## Maximum shift of a host atom and outward shift of the neighbours of point defects in crystals that contain sulfur

This table gives calculated maximum shift of a host atom and outward shift of the neighbours of 8 point defects in crystals that contain sulfur. The calculations were done with MACE-MPA-0+D3(BJ) in MACE 0.3.16.

```
crystal      crystal structure                                                                                       defect  max. shift of a host atom (Å)  mean outward shift of neighbours (Å)
Zn4CdS5                    R3m                                                    S vacancy (site 2 of 5), cell of 29 atoms                           0.63                                  -0.3
ZnHgSeS                    R3m                                                   Hg vacancy (site 2 of 4), cell of 47 atoms                           0.48                                  -0.4
MgZnSeS                   P3m1                                                                 Mg vacancy, cell of 35 atoms                           0.31                                  -0.2
WMoSe2S2                  P3m1                                                           S-on-Mo antisite, cell of 24 atoms                           0.23                                   0.1
W2Se3S                   P-3m1                                                   W vacancy (next to 6 Se), cell of 35 atoms                           0.13                                  -0.1
MoSeS                    P-6m2  Se-on-Mo antisite (next to 6 S), +0.8% biaxial strain in the (0001) plane, cell of 24 atoms                           0.12                                   0.1
In4TeSeS2                 P3m1                                                          In-on-Se antisite, cell of 32 atoms                           0.06                                  -0.1
Ga4In4Se5S3                 Pm                                   Se-on-S antisite (next to 1 Ga and 2 In), cell of 32 atoms                           0.04                                   0.0
```

Crystals with larger outward shifts of the neighbours mostly have smaller maximum shifts of a host atom. The trend does not always hold. The S-on-Mo antisite in WMoSe2S2 has a larger outward shift of the neighbours than the In-on-Se antisite in In4TeSeS2 (0.1 Å against -0.1 Å), yet its maximum shift of a host atom is larger: 0.23 Å compared with 0.06 Å. The 3 crystals that contain zinc have a mean outward shift of the neighbours of -0.3 Å, the others one of 0.0 Å.